## Computed minimum direct gaps of selected crystals that contain tungsten

We calculated the minimum direct gaps of 12 crystals that contain tungsten with PBE in GPAW 26.7.0, and the table summarizes the results. All structures used here were first relaxed with rev-vdW-DF2. The mean atomic mass in the table is not a result of the calculations. It follows directly from the formula.

| crystal | structure | minimum direct gap (eV) | mean atomic mass (u) |
|---|---|---|---|
| W3MoTe3Se5 | P3m1 | 0.160 | 118.76 |
| WMoTe4 | Pmma | 0.819 | 131.70 |
| W2Te3Se | P3m1 | 0.884 | 138.24 |
| WMoTe4 | P-3m1 | 0.903 | 131.70 |
| WMoTe4 | P-6m2 | 0.912 | 131.70 |
| WMoO6 | Amm2 | 0.937 | 46.97 |
| WMo3Te8 | P-6m2 | 0.943 | 124.37 |
| WMoSe4 | Cc | 1.087 | 99.28 |
| WMo3Se8 | Pmm2 | 1.094 | 91.95 |
| WMoSe4 | P-6m2 | 1.266 | 99.28 |
| WMoS4 | P-6m2 | 1.487 | 68.01 |
| WMo3O12 | Cm | 2.430 | 41.48 |

Crystals with a higher mean atomic mass mostly have a smaller minimum direct gap, though this is a tendency and not a strict rule. Compare WMoSe4 (P-6m2) with WMoO6. Although WMoSe4 (P-6m2) has the higher mean atomic mass (99.28 u versus 46.97 u), its minimum direct gap of 1.266 eV is larger than the 0.937 eV of WMoO6.